The following table gives calculated bulk modulus and density for 6 crystals of space group P6_3/mmc. The calculations used r2SCAN as implemented in the unnamed plane-wave code. The mean atomic mass is given by the composition alone and requires no calculation of the crystal.

```
crystal,mean atomic mass (u),bulk modulus (GPa),density (g/cm³)
AlN,20,222,3.5
Yb,173,19,8.1
Hg,201,15,12.1
Ge,73,71,5.3
Pd,106,183,11.8
Si,28,97,2.3
```

On the whole, the mean atomic mass falls as the bulk modulus rises, though the trend admits exceptions. One departure from the trend concerns Pd and Ge. The bulk modulus is 183 GPa for Pd and 71 GPa for Ge, while the mean atomic mass is 106 u and 73 u respectively, so the mean atomic mass of Pd is higher.